We collect here the density of states near the Fermi level and lattice parameter a of 15 crystals of space group R-3m that contain tellurium. r2SCAN+rVV10 calculations in VASP provide every value.

```
crystal      DOS within 0.2 eV of the Fermi level (states/eV per atom)  a (Å)
In4Te3                                                           0.455  4.331
GeSb2Te4                                                         0.333  4.260
GaInTe2                                                          0.411  4.259
In2GeTe4                                                         0.188  4.245
Sn3Te4                                                           0.195  4.201
Y4Te3                                                            0.590  4.175
GeBi2Te2Se2                                                      0.397  4.164
Cd2TeSe                                                          0.244  4.132
Pt3Te4                                                           0.306  4.001
PtTe                                                             0.440  3.966
GaPbTe                                                           0.484  3.951
Sc2GeTe4                                                         0.742  3.922
Sc2GeTe2Se2                                                      0.686  3.838
Ti3Te4                                                           0.807  3.717
Nb4Te3                                                           0.925  3.434
```

At the top of the range in density of states near the Fermi level stands Nb4Te3 with 0.925 states/eV per atom. At the bottom stands In2GeTe4 with 0.188 states/eV per atom. As a rule, the crystals with the higher density of states near the Fermi level show the smaller lattice parameter a. Compare In4Te3 with Cd2TeSe: the density of states near the Fermi level of In4Te3, 0.455 states/eV per atom, exceeds that of Cd2TeSe, 0.244 states/eV per atom, yet the lattice parameter a of In4Te3, 4.331 Å, is larger than the 4.132 Å of Cd2TeSe.